Elastic constant C33, mean nearest-neighbour distance and elastic constant C11 of crystals that contain aluminium

Below are the elastic constant C33, mean nearest-neighbour distance and elastic constant C11 of 9 crystals that contain aluminium. All values were calculated with r2SCAN+rVV10, using the unnamed plane-wave code.

```
crystal,structure,C33 (GPa),mean nearest-neighbour distance (Å),C11 (GPa)
Al3NiPt,P3m1,322.8,2.47,258.9
AlGa2In2P5,I-4m2,124.1,2.42,150.0
Al2S3,R-3c,200.6,2.37,196.3
GaAlP2,P3m1,196.1,2.36,168.5
Ba4TaNbAl2O12,I4/mmm,251.7,2.13,363.7
TaNbAl2Pb4O12,I4/mmm,310.1,2.08,358.5
CaHfAl2O6,P4/mmm,416.6,1.96,421.1
AlGaCu2O4,P-3m1,570.9,1.87,292.3
Al2O3,R-3,371.7,1.84,496.1
```

Crystals with a higher elastic constant C11 mostly have a smaller mean nearest-neighbour distance. Compare Al3NiPt with GaAlP2: the elastic constant C11 is 258.9 GPa and 168.5 GPa, so Al3NiPt has the higher elastic constant C11. The mean nearest-neighbour distance of Al3NiPt (2.47 Å) is nevertheless larger than that of GaAlP2 (2.36 Å). Highest value of mean nearest-neighbour distance: Al3NiPt, 2.47 Å. Lowest value: Al2O3, 1.84 Å.